# Crystals that contain zinc and their longitudinal speed of sound, mean nearest-neighbour distance and formation energy

For 10 crystals that contain zinc, the longitudinal speed of sound, mean nearest-neighbour distance and formation energy given below were obtained from SevenNet-0 calculations carried out in SevenNet. Calculations of this kind do not show whether all of these crystals can be made, and some of them exist only on paper.

\begin{tabular}{lrrr}
\hline
crystal & longitudinal speed of sound (km/s) & mean nearest-neighbour distance (Å) & formation energy (eV/atom) \\
\hline
ZnAl4CdO8 (F-43m) & 7.56 & 1.96 & -2.5460 \\
MgZnGeSnO6 (R3) & 6.14 & 1.97 & -1.8517 \\
Mg3Zn2CdO6 (Pm) & 6.14 & 2.01 & -1.9652 \\
ZnCo3C (Pm-3m) & 6.19 & 2.02 & -0.0597 \\
ZnCdO2 (R3m) & 4.86 & 2.05 & -1.2055 \\
ZnGeAs2 (P-4m2) & 4.03 & 2.48 & -0.1657 \\
Zn2Cd2TeSe3 (P3m1) & 3.47 & 2.58 & -0.6061 \\
Zn2AlCuTe4 (Aem2) & 3.62 & 2.60 & -0.4297 \\
Zr3Hf2NbZn6 (Cmm2) & 3.26 & 2.76 & -0.1536 \\
ZnCd2HgTe4 (P3m1) & 2.87 & 2.80 & -0.4016 \\
\hline
\end{tabular}

- A larger mean nearest-neighbour distance is, for most entries, accompanied by a lower longitudinal speed of sound.
- One exception concerns ZnCo3C and MgZnGeSnO6. The mean nearest-neighbour distance is larger for ZnCo3C (2.02 Å) than for MgZnGeSnO6 (1.97 Å), whereas the longitudinal speed of sound is higher for ZnCo3C (6.19 km/s) than for MgZnGeSnO6 (6.14 km/s).
- The 4 crystals that contain oxygen have a mean longitudinal speed of sound of 6.17 km/s, compared with 3.91 km/s for the others.